Point defects in crystals that contain aluminium, calculated substitution energy, distance to the site's neighbours and change in volume per atom

Below are substitution energy, distance to the site's neighbours and change in volume per atom for 16 point defects in crystals that contain aluminium. These are calculated values, obtained with MACE-MPA-0+D3(BJ) in MACE.

```
crystal,crystal structure,defect,substitution energy (eV),mean distance to neighbours (Å),change in volume (%)
RbAlF4,P4/mbm,"Zn-doped, cell of 24 atoms",7.42,1.99,3.82
AlGaO3,C2/m,"Pb-doped, cell of 30 atoms",6.74,2.22,5.29
AlAgO2,Pna2_1,"Cd-doped, cell of 32 atoms",6.33,2.16,2.73
Al2O3,R-3c,"Zn-doped, cell of 40 atoms",5.22,2.06,1.61
AlAgS2,P3m1,"Pb-doped, cell of 36 atoms",2.80,2.73,3.12
ScAlN2,R-3m,"Si-doped, cell of 32 atoms",1.02,2.00,-0.82
AlGa5AsP5,Pm,"Sn-doped, cell of 24 atoms",0.99,2.52,1.68
Al4TeSeS2,P3m1,"Ge-doped, cell of 32 atoms",0.97,2.48,0.05
AlGa2In3P6,P3m1,"Si-doped, cell of 36 atoms",0.93,2.31,-0.54
AlSb,zinc blende,"Ge-doped, cell of 32 atoms",0.69,2.49,-0.81
Al2SeS,R3m,"Br-doped, cell of 32 atoms",0.53,2.61,0.77
Al2Ga4InSb7,Cm,"Mg-doped, cell of 28 atoms",-0.05,2.76,1.04
InAlN2,P3m1,"Ga-doped, cell of 36 atoms",-1.49,1.95,-1.74
AlGaIn4N6,P3m1,"O-doped, cell of 36 atoms",-2.73,2.15,-0.13
AlGaInN3,Cm,"Zr-doped, cell of 36 atoms",-2.75,2.06,0.02
Y3AlN4,R-3m,"O-doped, cell of 32 atoms",-3.52,2.42,-0.51
```

Of all crystals listed, Zn-doped RbAlF4 has the highest substitution energy (7.42 eV) and O-doped Y3AlN4 the lowest (-3.52 eV). In most cases, the crystal with the larger change in volume per atom also has the higher substitution energy. Compare Mg-doped Al2Ga4InSb7 with Si-doped ScAlN2. The change in volume per atom is 1.04 % for Mg-doped Al2Ga4InSb7 and -0.82 % for Si-doped ScAlN2. The substitution energy is -0.05 eV for Mg-doped Al2Ga4InSb7 and 1.02 eV for Si-doped ScAlN2, so Mg-doped Al2Ga4InSb7 has the lower substitution energy despite its larger change in volume per atom. The mean substitution energy is 6.10 eV for crystals that contain oxygen, of which there are 3. For the rest it is 0.37 eV.